Calculated volume per atom and density for a set of crystals of space group I4/mmm

Here we give the volume per atom and density for 8 crystals of space group I4/mmm. These are calculated values, obtained with PET-OMat-S in UPET. Keep in mind that the mean atomic mass is taken from the formula and is not an output of the calculations.

```
crystal	volume per atom (Å³)	mean atomic mass (u)	density (g/cm³)
Al4Ni	14.63	33.32	3.8
Li3AuBr4	22.45	67.18	5.0
ZrTi2N3	10.61	38.16	6.0
CaNi2Ge2	16.76	60.54	6.0
Cd3Te2S	26.68	104.08	6.5
Pr2CuO4	14.22	58.48	6.8
ScAg2	18.98	86.90	7.6
Ba2SrHf4PbO12	14.54	73.77	8.4
```

The volume per atom ranges from 10.61 Å³ for ZrTi2N3 to 26.68 Å³ for Cd3Te2S. Where the volume per atom is larger, the mean atomic mass is usually higher too. The trend has exceptions. Al4Ni has a larger volume per atom than Pr2CuO4 (14.63 Å³ against 14.22 Å³), yet its mean atomic mass, 33.32 u, is lower than that of Pr2CuO4, 58.48 u. Al4Ni and Ba2SrHf4PbO12 have nearly the same volume per atom (14.63 Å³ and 14.54 Å³), but their mean atomic mass differs clearly: 33.32 u against 73.77 u.